Calculated shear modulus, transverse speed of sound, Poisson's ratio and mean nearest-neighbour distance for crystals of space group P-43m that contain sulfur

The table below lists the shear modulus, transverse speed of sound, Poisson's ratio and mean nearest-neighbour distance of 16 crystals of space group P-43m that contain sulfur, calculated with PET-OMAD-S in UPET 0.3.1.

```
crystal	shear modulus (GPa)	transverse speed of sound (km/s)	Poisson's ratio	mean nearest-neighbour distance (Å)
Cd4TeS3	15.84	1.7	0.3643	2.5726
Hg4SeS3	13.83	1.3	0.3849	2.5607
NaLi4Ag3S4	16.95	2.1	0.3513	2.5604
Cd4SeS3	15.52	1.7	0.3769	2.5405
Cd3HgS4	16.53	1.7	0.3733	2.5257
Zn4Se3S	29.24	2.4	0.3033	2.3771
MgZn3S4	27.91	2.8	0.3247	2.3413
Zn4SeS3	32.14	2.7	0.3052	2.3397
NbCu3S4	25.60	2.4	0.2526	2.3161
TaCu3S4	24.51	2.2	0.2548	2.3159
ZnCu3S4	15.76	1.9	0.4152	2.2360
Zn3BeS4	39.95	3.2	0.2860	2.1980
Be4TeS3	52.57	4.0	0.2329	2.1635
Be4Se3S	54.14	3.7	0.2222	2.1601
Be4SeS3	59.59	4.5	0.2225	2.1183
Zn4SO3	32.83	2.5	0.3743	2.0326
```

- The mean nearest-neighbour distance and the shear modulus mostly moved in opposite directions: where the mean nearest-neighbour distance was larger, the shear modulus was usually lower.
- An exception to this was found in Zn4Se3S compared with ZnCu3S4: 2.3771 Å against 2.2360 Å for the mean nearest-neighbour distance, which is larger for Zn4Se3S, but 29.24 GPa against 15.76 GPa for the shear modulus, which is higher for Zn4Se3S.
- The mean nearest-neighbour distance ranged from 2.0326 Å for Zn4SO3 to 2.5726 Å for Cd4TeS3.
- Replacing one element by heavier members of its group gave the series Zn4SeS3 2.3397 Å, Cd4SeS3 2.5405 Å, Hg4SeS3 2.5607 Å. The mean nearest-neighbour distance increased at each step.